Listed below are 13 crystals of space group P3m1 that contain sulfur together with their volume per atom, density and formation energy. These quantities were computed with WC, and the calculations were run in SIESTA 5.4.2. Of the quantities listed, the mean atomic mass alone is taken from the formula and not from the calculations.

| crystal | mean atomic mass (u) | volume per atom (Å³) | density (g/cm³) | formation energy (eV/atom) |
|---|---|---|---|---|
| Mg8Se3S5 | 37 | 24.415 | 2.515 | -1.4066 |
| Mg2SeS | 40 | 24.887 | 2.663 | -1.3560 |
| Mg3HgSeS3 | 56 | 24.625 | 3.782 | -1.1208 |
| MgZn2Se2S | 58 | 18.163 | 5.258 | -0.8331 |
| Zn8Se3S5 | 58 | 20.308 | 4.703 | -0.7837 |
| Zn3SeS2 | 57 | 20.713 | 4.533 | -0.7293 |
| MgHg2Se2S | 103 | 21.091 | 8.077 | -0.6886 |
| Cd8Se3S5 | 81 | 25.685 | 5.239 | -0.6175 |
| Cd3HgSeS3 | 89 | 25.985 | 5.695 | -0.5390 |
| Pb3TeSeS | 143 | 29.558 | 8.055 | -0.5382 |
| CdPbS2 | 96 | 29.086 | 5.477 | -0.5107 |
| CdHgSeS | 106 | 27.352 | 6.436 | -0.4237 |
| Hg2SeS | 128 | 27.537 | 7.722 | -0.2784 |

The table shows a tendency for the volume per atom to increase along with the formation energy, such that crystals with a higher formation energy mostly have a larger volume per atom. One deviation concerns Zn3SeS2 and Mg2SeS. The formation energy is higher for Zn3SeS2, at -0.7293 eV/atom against -1.3560 eV/atom, but the volume per atom of Zn3SeS2, 20.713 Å³, is smaller than that of Mg2SeS, 24.887 Å³.